Calculated formation energy and band gap of crystals of space group P2_1/c

For 13 crystals of space group P2_1/c, I calculated the formation energy and band gap with PBEsol as implemented in GPAW 26.7.0. The results are collected in the following table. Unlike the other columns, the mean atomic mass was not calculated but obtained from the formula.

```
crystal,formation energy (eV/atom),band gap (eV),mean atomic mass (u)
RhBi2,-0.22,0.0,173.6
Bi2O3,-1.25,2.1,93.2
MnTeSe,-0.21,0.0,87.2
TaInSe2S2,-0.52,0.0,86.3
LuScAl2Se6,-1.14,0.4,74.8
La2ZrPbO6,-2.89,1.0,67.2
HfNbO4,-3.00,0.0,55.9
TiSiGe,-0.59,0.0,49.5
Ti2SiGe,-0.75,0.0,49.1
LuScAl2S6,-1.42,0.8,46.6
LuScAl2O6,-3.12,3.0,37.0
Sc2ZnSiO6,-2.90,4.3,27.9
KHSO4,-1.64,5.7,19.5
```

The band gap falls steadily as one element is replaced by the next heavier member of its group (LuScAl2O6 3.0 eV, LuScAl2S6 0.8 eV, LuScAl2Se6 0.4 eV). The formation energy and the band gap mostly move in opposite directions in this table: a higher formation energy usually goes with a smaller band gap. This does not hold for Bi2O3 and HfNbO4. Although the formation energy of Bi2O3 is higher (-1.25 eV/atom compared with -3.00 eV/atom), its band gap of 2.1 eV is larger than the 0.0 eV of HfNbO4. The mean band gap is 2.7 eV among the 6 crystals that contain oxygen and 0.2 eV among the others. The formation energy of La2ZrPbO6 (-2.89 eV/atom) is close to that of Sc2ZnSiO6 (-2.90 eV/atom), whereas the band gap is 1.0 eV for La2ZrPbO6 and 4.3 eV for Sc2ZnSiO6.

Measured band gaps are usually larger than those obtained with PBEsol.